Table of mean nearest-neighbour distance, work function, surface energy and density of states near the Fermi level for films that contain zirconium

Below are mean nearest-neighbour distance, work function, surface energy and density of states near the Fermi level for 14 films that contain zirconium. They come from calculations with PBE, carried out in GPAW.

```
crystal         crystal structure    film  mean nearest-neighbour distance (Å)  work function (eV)  surface energy (J/m²)  DOS within 0.2 eV of the Fermi level (states/eV per atom)
ZrMoN2(11-20)               P-6m2   7.3 Å                                 2.06                 2.8                   1.29                                                       0.44
ZrTi2N3(10-10)              P-3m1  10.7 Å                                 2.06                 4.0                   2.48                                                       0.48
ZrTa4C5(010)                 Immm   6.8 Å                                 2.19                 3.4                   1.53                                                       0.36
ZrHfN2(110)                P4/mmm   6.9 Å                                 2.22                 2.2                   1.41                                                       0.33
ZrSi2(001)                   Cmcm   9.2 Å                                 2.54                 4.3                   1.51                                                       0.38
Zr2SiGe(010)               P2_1/m   5.8 Å                                 2.60                 3.7                   1.63                                                       0.42
Zr2Ni(101)                 I4/mcm   6.1 Å                                 2.62                 3.6                   1.75                                                       1.27
ZrGe(001)                    Pnma  10.8 Å                                 2.72                 3.8                   1.33                                                       0.53
ZrGa3(100)                 I4/mmm   7.8 Å                                 2.77                 4.2                   1.47                                                       0.68
ZrGa2(010)                   Cmmm  13.0 Å                                 2.81                 3.9                   1.19                                                       0.35
ZrMoTe8(100)                 P422  13.1 Å                                 2.86                 4.8                   0.17                                                       0.65
Cs2ZrAsP(100)                Immm  10.4 Å                                 2.92                 2.8                   0.20                                                       0.87
ZrSn2(010)                   Fddd   7.3 Å                                 2.97                 4.3                   1.00                                                       0.53
LuZrSb(100)                I4/mmm   6.4 Å                                 3.04                 3.6                   1.27                                                       1.22
```

The highest surface energy in the table belongs to ZrTi2N3(10-10) (2.48 J/m²), the lowest to ZrMoTe8(100) (0.17 J/m²). There is a tendency for the surface energy to go down as the mean nearest-neighbour distance goes up, with some exceptions. Zr2Ni(101) and ZrMoN2(11-20) go against this tendency. Zr2Ni(101) has the larger mean nearest-neighbour distance (2.62 Å against 2.06 Å), yet its surface energy is higher (1.75 J/m² against 1.29 J/m²).